Computed mean nearest-neighbour distance and density for crystals of space group Pa-3

Below are 11 crystals of space group Pa-3. The columns give their mean nearest-neighbour distance and density. These values come from PBE calculations in VASP 6.6.1. The mean atomic mass is not a calculated result. It follows from the formula.

```
crystal  mean nearest-neighbour distance (Å)  mean atomic mass (u)  density (g/cm³)
GaHO2                                 1.4125                  25.7             5.49
TiO2                                  2.0009                  26.6             4.51
RuS2                                  2.2620                  55.1             6.10
PdS2                                  2.2058                  56.8             5.37
SnS2                                  2.6145                  60.9             4.65
WP2                                   2.3506                  81.9             7.82
CdSe2                                 2.5500                  90.1             5.85
SnSe2                                 2.7809                  92.2             5.88
SrTe2                                 2.9848                 114.3             4.54
HgSe2                                 2.5546                 119.5             7.35
PtBi2                                 2.8230                 204.3            12.77
```

Of all crystals here, SrTe2 has the largest mean nearest-neighbour distance. Its value is 2.9848 Å. The smallest mean nearest-neighbour distance is that of GaHO2, at 1.4125 Å. Crystals with a higher mean atomic mass mostly have a larger mean nearest-neighbour distance as well. This is a tendency, not a strict rule. Compare CdSe2 with SnS2. The mean atomic mass is higher for CdSe2, at 90.1 u against 60.9 u. The mean nearest-neighbour distance of CdSe2, 2.5500 Å, is nevertheless smaller than that of SnS2, 2.6145 Å.